Ran 9 crystals of space group P3m1 in VASP 6.6.1 with rSCAN. The table lists the resulting minimum direct gap and density.

| crystal | minimum direct gap (eV) | density (g/cm³) |
|---|---|---|
| TiSi2GeO8 | 5.1 | 2.172 |
| Al3As2P | 2.7 | 3.291 |
| Al2GaN3 | 3.6 | 4.281 |
| GaIn2P3 | 0.9 | 4.556 |
| Zn3SeS2 | 2.1 | 4.574 |
| Cd3SeS2 | 1.1 | 5.018 |
| In3As2P | 0.3 | 5.284 |
| AlGaInN3 | 1.1 | 5.665 |
| ZnCdO2 | 0.4 | 6.218 |

For density, ZnCdO2 is at the top with 6.218 g/cm³ and TiSi2GeO8 at the bottom with 2.172 g/cm³. Crystals with a larger minimum direct gap mostly have a lower density. Not without exceptions. Cd3SeS2 is an exception with respect to GaIn2P3. Its minimum direct gap is larger (1.1 eV against 0.9 eV), but its density is higher (5.018 g/cm³ against 4.556 g/cm³).